Defect formation energy and maximum gap near the Fermi level of hydrogen interstitials in crystals that contain nitrogen

The following table contains calculated values: the defect formation energy and maximum gap near the Fermi level of 12 hydrogen interstitials in crystals that contain nitrogen, obtained with PBEsol in GPAW.

| crystal | crystal structure | defect | defect formation energy (eV) | max. gap near the Fermi level (eV) |
|---|---|---|---|---|
| AlN | wurtzite | H interstitial, cell of 49 atoms | 2.669 | 2.23 |
| MgGeN2 | R-3m | H interstitial, cell of 29 atoms | 2.629 | 2.16 |
| Si2GeN4 | Cc | H interstitial, cell of 29 atoms | 2.316 | 3.08 |
| Si3Ge3N8 | P3 | H interstitial, cell of 29 atoms | 2.211 | 2.58 |
| ScInN2 | R-3m | H interstitial, −2% biaxial strain in the (0001) plane, cell of 29 atoms | 2.034 | 1.72 |
| Ge2SiN4 | Cc | H interstitial, cell of 29 atoms | 1.886 | 2.36 |
| SiGe3N4O2 | P1 | H interstitial, cell of 31 atoms | 1.787 | 3.02 |
| YSc2Al3N6 | C2 | H interstitial, cell of 37 atoms | 1.364 | 0.86 |
| SiGe4SnN8 | Pm | H interstitial, cell of 29 atoms | 0.945 | 1.49 |
| Hf3N4 | Fd-3m | H interstitial, cell of 29 atoms | 0.741 | 0.75 |
| Ge3Sn3N8 | C2 | H interstitial, cell of 29 atoms | 0.235 | 0.53 |
| Ca2ZnN2 | I4/mmm | H interstitial, cell of 26 atoms | 0.084 | 0.67 |

On the whole, the crystals with the higher defect formation energy are also those with the larger maximum gap near the Fermi level. The H interstitial in MgGeN2 and the H interstitial in SiGe3N4O2 form an exception: with defect formation energy values of 2.629 eV and 1.787 eV, the maximum gap near the Fermi level of the H interstitial in MgGeN2 (2.16 eV) is smaller than that of the H interstitial in SiGe3N4O2 (3.02 eV). The defect formation energy ranges from 0.084 eV for the H interstitial in Ca2ZnN2 to 2.669 eV for the H interstitial in AlN. Here the defects are neutral, and the energies are for atoms exchanged with the pure elements.